The table below lists the band gap and effective hole mass of 6 crystals that contain oxygen, as calculated with BLYP in SIESTA. The crystal structures used in these calculations had previously been relaxed with PBE.

```
crystal	structure	band gap (eV)	hole mass (mₑ)
TaSbO5	Pm	0.77	2.17
Mg2TiGeO6	R3	3.13	1.66
WO3	P1	2.63	2.48
Al2GeSnO6	R3	1.21	1.91
Sn4BiSb3O14	R-3m	2.21	3.08
Sn2BiSbO7	Imma	2.15	2.32
```

The extremes of the band gap in this set are Mg2TiGeO6, at 3.13 eV, and TaSbO5, at 0.77 eV, the former being the largest and the latter the smallest. Knowing the effective hole mass of a crystal in the table gives little indication of its band gap.

Calculations with BLYP tend to give band gaps below the measured values.